Below are 15 crystals that contain caesium. Their band gap, volume per atom and density come from calculations with PBE, run in VASP 6.6.1. Unlike the other columns, the mean atomic mass was not computed. It is simply read off from the formula.

| crystal | structure | band gap (eV) | mean atomic mass (u) | volume per atom (Å³) | density (g/cm³) |
|---|---|---|---|---|---|
| Cs2MnCoI6 | P-3m1 | 0.00 | 114 | 40.94 | 4.629 |
| Cs3PtO2 | P4_2/mnm | 0.00 | 104 | 30.25 | 5.725 |
| CsLaCl4 | R-3m | 4.02 | 69 | 34.71 | 3.298 |
| CsRbMg2I6 | P-6m2 | 3.09 | 103 | 42.94 | 3.977 |
| Cs2LaLuS4 | C2/m | 2.27 | 88 | 30.57 | 4.807 |
| Cs2Sn2Br3Cl3 | Amm2 | 1.10 | 85 | 38.35 | 3.678 |
| CsSrI3 | P1 | 3.65 | 120 | 54.95 | 3.634 |
| CsFeNiAs2 | I-4m2 | 0.00 | 79 | 22.36 | 5.901 |
| CsTlI2Br | P4/mmm | 0.00 | 134 | 46.63 | 4.779 |
| Cs4PdPtC4 | P-3m1 | 1.47 | 88 | 30.25 | 4.837 |
| CsYMn2O6 | P-6m2 | 0.00 | 43 | 13.24 | 5.365 |
| CsCd4As3 | P4/mmm | 0.22 | 101 | 28.97 | 5.785 |
| CsPbIBr2 | Pmmm | 2.43 | 125 | 46.22 | 4.503 |
| CsTlBr3 | Fm-3m | 0.41 | 115 | 41.71 | 4.594 |
| CsW2N6 | Fd-3m | 0.00 | 65 | 17.24 | 6.258 |

Cs2Sn2Br3Cl3 has a density of 3.678 g/cm³ and CsSrI3 one of 3.634 g/cm³, so the two are nearly equal in this respect. Their band gap tells a different story: 1.10 eV for Cs2Sn2Br3Cl3, 3.65 eV for CsSrI3. The density and the band gap tend to move in opposite directions. A crystal with a higher density usually has a smaller band gap. The tendency does not hold everywhere. Take CsCd4As3 and Cs2MnCoI6. The density of CsCd4As3 is 5.785 g/cm³ and that of Cs2MnCoI6 is 4.629 g/cm³, so CsCd4As3 has the higher density. Even so, the band gap of CsCd4As3 is larger than that of Cs2MnCoI6, 0.22 eV compared with 0.00 eV.